### Crystals that contain oxygen: volume per atom and band gap

Calculated values (PBE, VASP 6.6.1) of the volume per atom and band gap for 11 crystals that contain oxygen follow. Mean atomic mass comes from the formula alone, not from the calculations.

```
crystal    structure  volume per atom (Å³)  band gap (eV)  mean atomic mass (u)
MgAl2O4          R3m                 9.671            4.4                 20.32
Nb3WO8          Pmmm                11.812            0.0                 49.21
Zn5HgO6         P3m1                13.238            0.0                 51.96
As2Te2O       P4/nmm                23.370            0.0                 84.21
Y2O3          P2_1/m                13.918            2.9                 45.16
K2BiSbO6      P4/mmm                14.533            0.0                 50.49
HfZn2SnO6         R3                11.821            2.5                 52.40
Ca2ZnO3         Immm                12.812            2.6                 32.26
CrAg6SiO8         R3                15.163            1.0                 53.46
ScInO3          P3m1                12.220            2.0                 41.55
YTlPdO4         I4mm                13.472            0.0                 66.24
```

Zn5HgO6 (mean atomic mass 51.96 u) and HfZn2SnO6 (mean atomic mass 52.40 u) are close in mean atomic mass but differ clearly in band gap, 0.0 eV against 2.5 eV. On the whole, as mean atomic mass rises, band gap falls, with some departures. HfZn2SnO6 and Nb3WO8 do not fit. The mean atomic mass is higher for HfZn2SnO6 (52.40 u against 49.21 u), while the band gap of HfZn2SnO6 is larger (2.5 eV against 0.0 eV).

Caution: not every crystal here is known to be makeable, and some exist only on paper.